### Computed volume per atom and formation energy for crystals of space group Cmcm

This table collects PBE results for the volume per atom and formation energy of 7 crystals of space group Cmcm. I performed the calculations with VASP. I list the mean atomic mass for reference. It follows from the chemical formula rather than from the calculations.

| crystal | mean atomic mass (u) | volume per atom (Å³) | formation energy (eV/atom) |
|---|---|---|---|
| CdSeO4 | 42.56 | 15.25 | -0.857 |
| YAlSi | 47.99 | 19.68 | -0.642 |
| LaMn5P3 | 56.28 | 14.11 | -0.701 |
| K2AgSb | 76.96 | 35.32 | -0.415 |
| Ba2Ni4Ge5 | 79.33 | 18.92 | -0.424 |
| NdGa4Co | 80.34 | 17.98 | -0.503 |
| Tb2Ni3Sn9 | 111.59 | 22.58 | -0.187 |

I observe a tendency for the formation energy to increase along with the mean atomic mass, with some exceptions. Compare NdGa4Co and K2AgSb. The mean atomic mass of NdGa4Co is higher (80.34 u against 76.96 u), but its formation energy is lower (-0.503 eV/atom against -0.415 eV/atom), contrary to the tendency. I find the highest formation energy for Tb2Ni3Sn9 and the lowest for CdSeO4, at -0.187 eV/atom and -0.857 eV/atom respectively.